Sheets that contain phosphorus: calculated maximum atomic spin moment and mean nearest-neighbour distance

The maximum atomic spin moment and mean nearest-neighbour distance of 13 sheets that contain phosphorus were obtained from rev-vdW-DF2 calculations performed with VASP 6.6.1 and are collected in the table.

| crystal | form | max. spin moment of an atom (μB) | mean nearest-neighbour distance (Å) |
|---|---|---|---|
| NiPO3 | 2 layers | 1.5 | 1.67 |
| CrPS4 | 2 layers | 2.8 | 2.11 |
| FePS3 | 2 layers | 3.1 | 2.13 |
| MnFeP2S6 | 2 layers | 3.9 | 2.14 |
| MnSnP2S6 | 2 layers | 4.2 | 2.19 |
| Mn2AsPS6 | single layer | 2.0 | 2.20 |
| Ni2SbPS6 | 2 layers | 0.6 | 2.22 |
| CoAs2PCl2 | 2 layers | 1.5 | 2.23 |
| CrPSe4 | single layer | 2.8 | 2.29 |
| Mn2P2Te3S3 | single layer | 4.0 | 2.32 |
| MnGeP2Se6 | single layer | 4.2 | 2.34 |
| CrPCl | 4 layers | 2.4 | 2.35 |
| CrPI | turned 180°, P over Cr | 2.4 | 2.50 |

A pair with closely matching mean nearest-neighbour distances is formed by MnSnP2S6 (2.19 Å) and Mn2AsPS6 (2.20 Å). Their maximum atomic spin moments are nevertheless clearly apart, at 4.2 μB and 2.0 μB. The mean nearest-neighbour distance and the maximum atomic spin moment appear to be unrelated within this set. Averaged over the 5 crystals that contain manganese, the maximum atomic spin moment is 3.7 μB. For the remaining crystals, the average is 2.1 μB.